**Crystals that contain nitrogen: volume per atom and formation energy**

The volume per atom and formation energy below are computed values. We got them with PET-MAD-S 1.6 in UPET, for 9 crystals that contain nitrogen. One column doesn't come from the calculations: the mean atomic mass. You get that from the formula.

\begin{tabular}{lrrrr}
\hline
crystal & structure & volume per atom (Å³) & formation energy (eV/atom) & mean atomic mass (u) \\
\hline
Hf2TiN3 & I4/mmm & 11.08 & -1.94 & 74 \\
Hf2CN & R-3m & 12.09 & -1.60 & 96 \\
Hf2TiNbN2 & Amm2 & 14.11 & -1.33 & 88 \\
Ta5NbN3 & Cm & 13.37 & -1.06 & 116 \\
Y3ScAl4In4N12 & P3m1 & 11.51 & -1.01 & 44 \\
Na2IN & P-6m2 & 25.02 & -0.73 & 47 \\
AlGa6InN8 & P-42m & 11.73 & -0.70 & 42 \\
Al3InP2N2 & Pm & 16.25 & -0.68 & 36 \\
In2PN & R3m & 20.29 & -0.07 & 69 \\
\hline
\end{tabular}

For the formation energy, the two ends are In2PN at -0.07 eV/atom and Hf2TiN3 at -1.94 eV/atom. Put the mean atomic mass next to the formation energy. Mostly, when one goes up, the other goes down.

The trend isn't perfect. Compare Ta5NbN3 with Hf2TiN3. Mean atomic mass: 116 u and 74 u. Formation energy: -1.06 eV/atom and -1.94 eV/atom. So Ta5NbN3 has the higher mean atomic mass, but its formation energy is higher. Put In2PN and Y3ScAl4In4N12 side by side as well. Mean atomic mass: 69 u for In2PN, 44 u for Y3ScAl4In4N12. So In2PN is the one with the higher mean atomic mass. Formation energy: -0.07 eV/atom for In2PN, -1.01 eV/atom for Y3ScAl4In4N12. Here the formation energy of In2PN is the higher one. Now group them. Crystals that contain hafnium: 3 of them, mean formation energy -1.62 eV/atom. All the others: mean formation energy -0.71 eV/atom.